**Comparison of films that contain cobalt by surface energy and net spin moment per atom**

The table lists the surface energy and net spin moment per atom of 12 films that contain cobalt, calculated with PBEsol in GPAW.

| crystal | crystal structure | film | surface energy (J/m²) | net moment per atom (μB) |
|---|---|---|---|---|
| Fe4Co(110) | I4/m | 8.9 Å | 2.978 | 2.499 |
| Fe3Co2Ni(110) | P4/mmm | 8.0 Å | 2.373 | 2.078 |
| AlFe3Co2(110) | P4/mmm | 5.9 Å | 2.417 | 1.795 |
| MnCoNiPt(110) | Pmm2 | 4.3 Å | 2.070 | 1.657 |
| FeCoNi(100) | C2/m | 18.1 Å | 2.327 | 1.631 |
| CoNi(001) | Pmmn | 12.8 Å | 3.500 | 1.230 |
| Co2PtIr(100) | I-4m2 | 5.5 Å | 2.843 | 1.059 |
| Mn2Co2SiGe(11-20) | P-6m2 | 7.9 Å | 2.147 | 1.032 |
| CoNi2(0001) | P-3m1 | 18.0 Å | 2.219 | 1.020 |
| AlCo2Rh(110) | Pmmm | 4.2 Å | 1.831 | 0.907 |
| NaCoO2(010) | Pmmn | 8.6 Å | 0.013 | 0.250 |
| TiTaAl3Co(010) | Amm2 | 5.6 Å | 2.048 | 0.076 |

Ordered by surface energy, the crystals fall roughly into the same order of net spin moment per atom. CoNi(001) is an exception: its surface energy is higher than that of Fe3Co2Ni(110) (3.500 J/m² against 2.373 J/m²), yet its net spin moment per atom is smaller (1.230 μB against 2.078 μB). Comparing Co2PtIr(100) with MnCoNiPt(110) gives a further deviation, since Co2PtIr(100) combines the higher surface energy (2.843 J/m², against 2.070 J/m² for MnCoNiPt(110)) with the smaller net spin moment per atom (1.059 μB, against 1.657 μB).